For this exercise we take 7 point defects in crystals that contain hafnium and tabulate their change in volume per atom, distance to the site's neighbours and density of states near the Fermi level, values that were calculated with r2SCAN using VASP.

| crystal | crystal structure | defect | change in volume (%) | mean distance to neighbours (Å) | DOS within 0.4 eV of the Fermi level (states/eV per atom) |
|---|---|---|---|---|---|
| HfTaC2 | R-3m | V-doped, cell of 28 atoms | -1.1 | 2.22 | 0.293 |
| HfTiN2 | P-3m1 | 11.1% Ta | -0.4 | 2.26 | 0.363 |
| HfTa2C3 | Immm | 6.67% B | 0.6 | 2.28 | 0.257 |
| Hf4CN3 | Cmmm | 16.7% B | 2.6 | 2.29 | 0.214 |
| HfMoN2 | P-6m2 | Na-doped, cell of 36 atoms | -0.6 | 2.36 | 0.279 |
| HfAl3 | I4/mmm | 12.5% Nb | -0.9 | 2.85 | 0.271 |
| Zr2Hf5N7 | R-3m | 20% Pb | 13.7 | 3.10 | 0.194 |

The distance to the site's neighbours is largest for Zr2Hf5N7 with 20% Pb, at 3.10 Å, and smallest for V-doped HfTaC2, at 2.22 Å. There is a general tendency for the distance to the site's neighbours to be smaller in crystals whose density of states near the Fermi level is higher, even if not every pair follows it. A case that runs against it is Na-doped HfMoN2, whose density of states near the Fermi level of 0.279 states/eV per atom exceeds the 0.257 states/eV per atom of HfTa2C3 with 6.67% B, while its distance to the site's neighbours of 2.36 Å is larger than the value for HfTa2C3 with 6.67% B, 2.28 Å. For the 3 crystals that contain carbon, the distance to the site's neighbours averages 2.26 Å, whereas the remaining crystals have a mean of 2.64 Å.